Here we give the minimum direct gaps of 10 crystals of 5 elements. The values come from HSE06 calculations in VASP 6.6.1. Before these calculations, all structures had been relaxed with PBE+D3(BJ). Note one point about the mean atomic mass. It is taken from the formula, not calculated.

```json
[
  {"crystal": "CuH4C5SN3 (P2_1)", "minimum direct gap (eV)": 2.545, "mean atomic mass (u)": 14.4},
  {"crystal": "Al2Cu2Bi2S3Cl8 (P6_3/m)", "minimum direct gap (eV)": 2.215, "mean atomic mass (u)": 57.6},
  {"crystal": "Ta2BiPS4O4 (Cm)", "minimum direct gap (eV)": 3.188, "mean atomic mass (u)": 66.2},
  {"crystal": "AlGaIn4Se3S3 (Cm)", "minimum direct gap (eV)": 2.128, "mean atomic mass (u)": 74.1},
  {"crystal": "HfGeSn3Se5S5 (P3m1)", "minimum direct gap (eV)": 1.034, "mean atomic mass (u)": 77.5},
  {"crystal": "ZrHfSn3Se5S5 (P3m1)", "minimum direct gap (eV)": 1.519, "mean atomic mass (u)": 78.7},
  {"crystal": "Sc2BiSbTe2Se4 (Cm)", "minimum direct gap (eV)": 0.894, "mean atomic mass (u)": 99.2},
  {"crystal": "ScBiSb2Te3Se3 (Pm)", "minimum direct gap (eV)": 1.137, "mean atomic mass (u)": 111.7},
  {"crystal": "W3MoTe3Se4S (Pm)", "minimum direct gap (eV)": 1.249, "mean atomic mass (u)": 114.9},
  {"crystal": "ScBi2SbTe4Se2 (Pm)", "minimum direct gap (eV)": 1.135, "mean atomic mass (u)": 125.3}
]
```

The minimum direct gap ranges from 0.894 eV for Sc2BiSbTe2Se4 to 3.188 eV for Ta2BiPS4O4. Crystals with a higher mean atomic mass mostly have a smaller minimum direct gap. There are exceptions. HfGeSn3Se5S5 and W3MoTe3Se4S are a counterexample. With 114.9 u against 77.5 u, W3MoTe3Se4S has the higher mean atomic mass. But its minimum direct gap is larger: 1.249 eV, against 1.034 eV for HfGeSn3Se5S5. Compare ScBi2SbTe4Se2 with Sc2BiSbTe2Se4 as well. Their mean atomic masses are 125.3 u and 99.2 u, so the mean atomic mass of ScBi2SbTe4Se2 is higher. Their minimum direct gaps are 1.135 eV and 0.894 eV. The minimum direct gap of ScBi2SbTe4Se2 is thus larger, which again goes against the trend. Split the table in two. The 7 crystals that contain selenium have a mean minimum direct gap of 1.299 eV. The remaining ones average 2.649 eV.